Films with (010) faces that contain sulfur compared by band gap and surface energy

Below are 11 films with (010) faces that contain sulfur with their band gap and surface energy, all calculated with r2SCAN using VASP.

| crystal | crystal structure | film | band gap (eV) | surface energy (J/m²) |
|---|---|---|---|---|
| TiMo2S4(010) | C2/m | 6.3 Å | 0.0 | 1.040 |
| Cd4PbS5(010) | C2/m | 7.8 Å | 1.2 | 0.559 |
| PbSnS2(010) | Amm2 | 8.1 Å | 1.4 | 0.279 |
| SnPb4S5(010) | Immm | 11.6 Å | 1.5 | 0.127 |
| Pb5Se2S3(010) | Immm | 12.2 Å | 1.6 | 0.180 |
| MgPbS2(010) | Pmmn | 8.5 Å | 1.6 | 0.268 |
| InAgS2(010) | Pna2_1 | 8.2 Å | 1.6 | 0.412 |
| SrSnS2(010) | P2_1/c | 17.5 Å | 1.9 | 0.292 |
| Ag2SO4(010) | Fddd | 5.7 Å | 1.9 | 0.362 |
| Zn2BeSeS2(010) | Imm2 | 5.6 Å | 2.7 | 0.616 |
| MgZn2CdS4(010) | Cm | 5.9 Å | 3.0 | 0.523 |

Sorting by band gap does not sort the crystals by surface energy in any clear way. At 3.0 eV, the band gap of MgZn2CdS4(010) is the largest. At 0.0 eV, that of TiMo2S4(010) is the smallest.